# Computed density, volume per atom and density of states near the Fermi level for crystals that contain selenium

The table lists the density, volume per atom and density of states near the Fermi level of 12 crystals that contain selenium, calculated with r2SCAN in VASP. These results do not establish that every crystal listed can be made. Some exist only as computed structures.

```
crystal	density (g/cm³)	volume per atom (Å³)	DOS within 0.2 eV of the Fermi level (states/eV per atom)
Hg4Te2SeS (C2/m)	9.5	25.407	0.536
TlNi2Se2 (I4/mmm)	7.9	20.123	0.931
HfTiSe4 (Cmmm)	6.2	24.348	0.086
SnBiSbSe4 (R3m)	6.6	27.343	0.363
Co2NiSe4 (C2/m)	7.1	16.350	0.549
CoHSe2 (Cmcm)	5.5	16.425	0.282
AlGaCu2Se2O2 (C2)	5.3	16.055	0.029
Pd4Se (P-42_1c)	10.6	15.868	0.462
Au3Se2 (P-42_1m)	11.1	22.503	0.749
GaTlTeSe (P4mm)	7.2	27.729	0.364
TaSe4 (P4/mcc)	7.2	22.921	0.234
Sn2Te2SeS (Pm)	5.6	29.954	0.192
```

Crystals with a higher density of states near the Fermi level tend to have a higher density as well. The trend does not hold for TlNi2Se2 and Pd4Se, among others: TlNi2Se2 has the higher density of states near the Fermi level of the two (0.931 states/eV per atom against 0.462 states/eV per atom) but a lower density (7.9 g/cm³ against 10.6 g/cm³). The comparison of SnBiSbSe4 with TaSe4 also runs against the tendency. SnBiSbSe4 has a higher density of states near the Fermi level, 0.363 states/eV per atom compared with 0.234 states/eV per atom, while its density, 6.6 g/cm³, is lower than that of TaSe4, 7.2 g/cm³.